All the values in the table below come from calculations, not measurements: vdW-DF2 in SIESTA 5.4.2 was used to work out the minimum direct gap and ionisation energy of 11 films with (11-20) faces. Before these calculations, the crystal structures were relaxed with a different method, PBE.

| crystal | crystal structure | film | minimum direct gap (eV) | ionisation energy (eV) |
|---|---|---|---|---|
| MgSnN2(11-20) | P3m1 | 5.2 Å | 0.25 | 5.25 |
| ZnGeN2(11-20) | R3m | 6.4 Å | 0.72 | 5.93 |
| Ga2SbAs(11-20) | P3m1 | 8.4 Å | 0.97 | 5.01 |
| B2PN(11-20) | R3m | 5.8 Å | 1.37 | 5.68 |
| Al5As3P2(11-20) | R3m | 8.0 Å | 1.72 | 5.61 |
| ZnGeSeC(11-20) | R3m | 3.5 Å | 1.80 | 5.31 |
| Ga2PN(11-20) | P3m1 | 3.6 Å | 2.17 | 5.53 |
| LiNbO3(11-20) | R3c | 7.8 Å | 2.96 | 7.50 |
| Na3ICl2(11-20) | P-3m1 | 8.5 Å | 3.21 | 5.70 |
| K2HCl(11-20) | R-3m | 8.6 Å | 3.36 | 4.12 |
| KCaCO3F(11-20) | P-6m2 | 10.3 Å | 3.92 | 5.89 |

The largest minimum direct gap in this table is that of KCaCO3F(11-20), 3.92 eV, while the smallest is that of MgSnN2(11-20), 0.25 eV. If you compare the ionisation energy with the minimum direct gap, you will not find any clear pattern here.

Although MgSnN2(11-20) and ZnGeSeC(11-20) are almost level in ionisation energy (5.25 eV against 5.31 eV), the minimum direct gap of MgSnN2(11-20) is 0.25 eV and that of ZnGeSeC(11-20) is 1.80 eV. If we pick out the 4 crystals that contain nitrogen, their average minimum direct gap is 1.13 eV. For the others, it is 2.56 eV.